## Crystals that contain tantalum: calculated volume per atom, minimum direct gap and formation energy

Using the unnamed code at the r2SCAN+rVV10 level, the volume per atom, minimum direct gap and formation energy were computed for 10 crystals that contain tantalum, and the table below reports them.

```json
[
  {"crystal": "ScTaO4 (Pc)", "volume per atom (Å³)": 10.721, "minimum direct gap (eV)": 3.646, "formation energy (eV/atom)": -3.52},
  {"crystal": "Mg2TaAlO6 (Fm-3m)", "volume per atom (Å³)": 10.774, "minimum direct gap (eV)": 2.437, "formation energy (eV/atom)": -2.75},
  {"crystal": "LuTaO4 (Pc)", "volume per atom (Å³)": 11.975, "minimum direct gap (eV)": 4.177, "formation energy (eV/atom)": -3.56},
  {"crystal": "K2TaNbO6 (Fm-3m)", "volume per atom (Å³)": 12.649, "minimum direct gap (eV)": 2.250, "formation energy (eV/atom)": -2.90},
  {"crystal": "TaVO5 (P2_1/m)", "volume per atom (Å³)": 12.782, "minimum direct gap (eV)": 2.109, "formation energy (eV/atom)": -2.78},
  {"crystal": "Ba2ScTaO6 (Fm-3m)", "volume per atom (Å³)": 13.842, "minimum direct gap (eV)": 3.636, "formation energy (eV/atom)": -3.58},
  {"crystal": "Ca2TaBiO6 (Pmm2)", "volume per atom (Å³)": 16.080, "minimum direct gap (eV)": 2.318, "formation energy (eV/atom)": -2.60},
  {"crystal": "Ta2PtP3F3 (Cm)", "volume per atom (Å³)": 16.115, "minimum direct gap (eV)": 0.767, "formation energy (eV/atom)": -1.33},
  {"crystal": "TaPb2BiO6 (Pmm2)", "volume per atom (Å³)": 16.470, "minimum direct gap (eV)": 1.803, "formation energy (eV/atom)": -1.87},
  {"crystal": "TaSbO5 (Cmmm)", "volume per atom (Å³)": 18.312, "minimum direct gap (eV)": 1.194, "formation energy (eV/atom)": -2.02}
]
```

In general, a larger volume per atom goes along with a smaller minimum direct gap in these crystals, with some exceptions. Not every pair fits the tendency. The volume per atom of Ba2ScTaO6 (13.842 Å³) is larger than that of K2TaNbO6 (12.649 Å³), but the minimum direct gap of Ba2ScTaO6, 3.636 eV, is larger than the 2.250 eV found for K2TaNbO6. The crystals Ca2TaBiO6 and Ta2PtP3F3 have nearly the same volume per atom (16.080 Å³ and 16.115 Å³) but clearly different values of minimum direct gap, 2.318 eV and 0.767 eV respectively. Among all entries, TaSbO5 shows the largest volume per atom and ScTaO4 the smallest volume per atom, with values of 18.312 Å³ and 10.721 Å³ respectively.

Some of these crystals exist only on paper, and calculations like these cannot show whether all of them can be made.